# Results for crystals of space group P-6m2: net spin moment per atom, degree of spin polarisation near the Fermi level and Fermi velocity

We calculated the net spin moment per atom, degree of spin polarisation near the Fermi level and Fermi velocity of 21 crystals of space group P-6m2 with r2SCAN as implemented in VASP, and the values are collected in the table. The geometries used here were taken from earlier relaxations with PBE. The mean atomic mass was not calculated but followed directly from the formula of each crystal.

| crystal | net moment per atom (μB) | degree of spin polarisation (%) | mean atomic mass (u) | mean Fermi velocity (×10⁵ m/s) |
|---|---|---|---|---|
| Co3Cu | 1.3 | 70.69 | 60 | 2.923 |
| Co3Pd | 1.5 | 66.02 | 71 | 3.570 |
| NdGaGe | 1.2 | 63.35 | 96 | 2.346 |
| Ni2CuPt | 0.5 | 61.91 | 94 | 3.385 |
| FeBC | 1.0 | 61.66 | 26 | 4.460 |
| CoCuPt2 | 0.6 | 56.68 | 128 | 4.437 |
| Mn2CdSb | 2.0 | 52.67 | 86 | 3.488 |
| MnCo3 | 2.1 | 49.95 | 58 | 3.045 |
| AlCo3 | 1.3 | 48.85 | 51 | 3.179 |
| Cr2AsP | 1.4 | 40.87 | 52 | 4.476 |
| Fe2TeSe | 1.4 | 40.37 | 80 | 3.157 |
| CoCuAg2 | 0.5 | 37.54 | 85 | 6.510 |
| RuBC | 0.5 | 28.87 | 41 | 5.196 |
| Al2CoCu | 0.2 | 18.63 | 44 | 4.442 |
| Co3Ru | 1.5 | 18.56 | 69 | 3.260 |
| Mn2PbSb | 1.8 | 15.76 | 110 | 6.843 |
| ZrCrN2 | 0.8 | 14.92 | 43 | 4.733 |
| InCo2Sb | 0.6 | 14.17 | 89 | 5.309 |
| CoCuRu2 | 0.4 | 13.99 | 81 | 4.461 |
| NbVC2 | 0.3 | 8.66 | 42 | 3.442 |
| Mn2SbAs | 1.7 | 1.63 | 77 | 5.318 |

Within this table, the degree of spin polarisation near the Fermi level could not be predicted from the net spin moment per atom. Of the crystals in the table, MnCo3 had the largest net spin moment per atom (2.1 μB) and Al2CoCu the smallest net spin moment per atom (0.2 μB).